The table lists shear modulus, maximum zone-centre phonon frequency without LO shift and density for 9 crystals of space group Pm, calculated with PBEsol in Quantum ESPRESSO. Mean atomic mass is fixed by the formula and is not a calculated quantity.

```
crystal     shear modulus (GPa)  max. phonon at Γ, no LO shift (cm⁻¹)  density (g/cm³)  mean atomic mass (u)
Hf5GeN8                   43.78                                 873.1            8.420                    77
YAlIn2N4                  46.69                                 657.4            5.740                    50
Mg2ZnCdTe4                14.31                                 274.2            4.755                    92
Mg2ZnCdO4                 34.94                                 578.3            4.689                    36
Mg2ZnCdSe4                17.28                                 305.1            4.390                    68
ScAl2GaN4                 80.91                                 738.2            4.025                    28
B4PN3                    262.48                                1079.0            3.321                    15
Al4PN3                    81.82                                 717.8            3.005                    23
MgBe3O4                   89.57                                 902.7            2.975                    14
```

Shear modulus and mean atomic mass tend to move in opposite directions: where shear modulus is higher, mean atomic mass is mostly lower. Hf5GeN8 and Mg2ZnCdO4 depart from this. The shear modulus of Hf5GeN8 is higher (43.78 GPa against 34.94 GPa), but its mean atomic mass is higher (77 u against 36 u).